Listed below are 12 crystals that contain iridium together with their density, mean nearest-neighbour distance and formation energy, as calculated with PET-OMAD-S using UPET. The mean atomic mass requires no calculation, since it is determined by the formula alone.

<table>
<tr><th>crystal</th><th>structure</th><th>density (g/cm³)</th><th>mean nearest-neighbour distance (Å)</th><th>mean atomic mass (u)</th><th>formation energy (eV/atom)</th></tr>
<tr><td>ZrIrSb</td><td>half-Heusler</td><td>10.788</td><td>2.73</td><td>135.07</td><td>-0.94</td></tr>
<tr><td>MgIrAs2</td><td>R3m</td><td>6.564</td><td>2.41</td><td>91.59</td><td>0.07</td></tr>
<tr><td>Hf2Ir</td><td>I4/mcm</td><td>15.763</td><td>2.76</td><td>183.07</td><td>-0.67</td></tr>
<tr><td>IrSi</td><td>Pnma</td><td>13.086</td><td>2.41</td><td>110.15</td><td>-0.73</td></tr>
<tr><td>TiIrSi2</td><td>Pmc2_1</td><td>8.848</td><td>2.40</td><td>74.06</td><td>-0.57</td></tr>
<tr><td>PdIr</td><td>WC type</td><td>17.366</td><td>2.72</td><td>149.32</td><td>0.15</td></tr>
<tr><td>Zr2Ir</td><td>I4/mcm</td><td>10.556</td><td>2.78</td><td>124.89</td><td>-0.66</td></tr>
<tr><td>Lu4Ag2AuIr</td><td>R-3m</td><td>13.199</td><td>2.93</td><td>163.10</td><td>-0.65</td></tr>
<tr><td>AuIrGe2</td><td>Pmn2_1</td><td>13.471</td><td>2.48</td><td>133.61</td><td>-0.14</td></tr>
<tr><td>PdIr</td><td>P-6m2</td><td>17.329</td><td>2.70</td><td>149.32</td><td>0.07</td></tr>
<tr><td>CdAgIrSn</td><td>P2_1</td><td>12.085</td><td>2.67</td><td>132.80</td><td>-0.02</td></tr>
<tr><td>CuIr</td><td>P-1</td><td>15.706</td><td>2.42</td><td>127.88</td><td>0.45</td></tr>
</table>

Crystals with a larger mean nearest-neighbour distance tend to have a higher mean atomic mass as well. One counterexample is Zr2Ir, whose mean nearest-neighbour distance of 2.78 Å is larger than that of PdIr (P-6m2) (2.70 Å). Its mean atomic mass of 124.89 u is nevertheless lower than the 149.32 u found for PdIr (P-6m2). Among these crystals, Lu4Ag2AuIr has the largest mean nearest-neighbour distance, at 2.93 Å, and TiIrSi2 the smallest, at 2.40 Å. With a mean nearest-neighbour distance of 2.40 Å for TiIrSi2 and 2.42 Å for CuIr, the two crystals are almost equal in this respect. Their mean atomic mass, however, is 74.06 u and 127.88 u.